## Table of distance to the site's neighbours and change in volume per atom for point defects in crystals that contain lanthanum

The table below gives the distance to the site's neighbours and change in volume per atom of 7 point defects in crystals that contain lanthanum. I calculated all values with PBE in Quantum ESPRESSO 7.5.

| crystal | crystal structure | defect | mean distance to neighbours (Å) | change in volume (%) |
|---|---|---|---|---|
| La5YO9 | P3m1 | Zr-doped, cell of 45 atoms | 2.092 | −1.646 |
| La2SnPbO6 | R-3 | In-doped, cell of 40 atoms | 2.461 | −1.518 |
| LaPt5 | P6/mmm | 10% Cu | 2.657 | −1.409 |
| LaPd2Ge2 | Fmmm | 10% Al, +1.6% biaxial strain in the (110) plane | 2.537 | 0.122 |
| LaRu2 | cubic Laves | Pt-doped, cell of 24 atoms | 2.783 | 0.388 |
| LaY2ScO6 | R3 | Ca-doped, cell of 30 atoms | 2.342 | 0.417 |
| LaRu2SbO6 | R3 | 8.33% N | 1.786 | 2.535 |

At 2.783 Å, the distance to the site's neighbours of Pt-doped LaRu2 is the largest in the set. The smallest distance to the site's neighbours belongs to LaRu2SbO6 with 8.33% N, with 1.786 Å. In this table, the distance to the site's neighbours and the change in volume per atom show no clear relation to each other.